This table gives the minimum direct gap and effective electron mass of 8 crystals of four elements. The figures were calculated, using LDA within VASP 6.6.1. The crystal structures had been relaxed beforehand with a different method, HSE06.

| crystal | minimum direct gap (eV) | electron mass (mₑ) |
|---|---|---|
| GaBiTeO6 (P312) | 2.5 | 0.48 |
| ScTaPb2O6 (P2_1/c) | 2.5 | 0.33 |
| SrAlGaSe4 (P4/nbm) | 1.9 | 0.32 |
| ScTaPb2O6 (I4/m) | 2.3 | 0.29 |
| Mg2AlAgS4 (I-42m) | 2.4 | 0.23 |
| Cd4SiGeO8 (P2/m) | 0.8 | 0.17 |
| Zn2GaNO2 (Cmc2_1) | 1.1 | 0.15 |
| Zn4BeTe2Se3 (Imm2) | 1.0 | 0.10 |

For the effective electron mass, the extremes are GaBiTeO6 (0.48 mₑ) and Zn4BeTe2Se3 (0.10 mₑ), the former being the largest and the latter the smallest. The effective electron mass and the minimum direct gap tend to rise together: a larger effective electron mass mostly goes with a larger minimum direct gap. The trend does not hold for SrAlGaSe4 and Mg2AlAgS4. Although the effective electron mass of SrAlGaSe4 is larger (0.32 mₑ against 0.23 mₑ), its minimum direct gap of 1.9 eV is smaller than the 2.4 eV of Mg2AlAgS4.